The table lists 13 crystals of two elements. For each one it gives the elastic constant C44, mean nearest-neighbour distance and transverse speed of sound. All values were calculated with MACE-MPA-0 in MACE 0.3.16.

| crystal | structure | C44 (GPa) | mean nearest-neighbour distance (Å) | transverse speed of sound (km/s) |
|---|---|---|---|---|
| Al5Co3 | Im-3m | 121.27 | 2.525 | 3.63 |
| VRu3 | Cu3Au type | 148.40 | 2.692 | 3.25 |
| MnFe7 | P-6m2 | 71.65 | 2.411 | 3.20 |
| GeS | rock salt | 19.58 | 2.728 | 2.74 |
| Nb3W5 | Im-3m | 85.54 | 2.793 | 2.71 |
| Co5Pd3 | P-6m2 | 50.55 | 2.522 | 2.62 |
| TaMo | CsCl type | 48.74 | 2.799 | 2.38 |
| Ta2B | CdI2 type | 69.23 | 2.259 | 2.31 |
| YIr5 | P6/mmm | 83.70 | 2.718 | 2.26 |
| CoAg3 | P-6m2 | 25.38 | 2.782 | 1.84 |
| Ti3Ag | Cu3Au type | 45.76 | 2.893 | 1.69 |
| Ag5Sn | R32 | 18.45 | 2.976 | 1.41 |
| GaPb2 | I4/mmm | 12.77 | 3.216 | 0.89 |

GaPb2 has the lowest transverse speed of sound of all entries. Al5Co3 has the highest transverse speed of sound. As a rule, a higher elastic constant C44 comes with a higher transverse speed of sound. There may be exceptions. Compare YIr5 (elastic constant C44 83.70 GPa, transverse speed of sound 2.26 km/s) with GeS (elastic constant C44 19.58 GPa, transverse speed of sound 2.74 km/s). YIr5 has the higher elastic constant C44, yet the lower transverse speed of sound. Take the 3 crystals that contain silver. On average, their transverse speed of sound is 1.65 km/s. The other crystals average 2.60 km/s.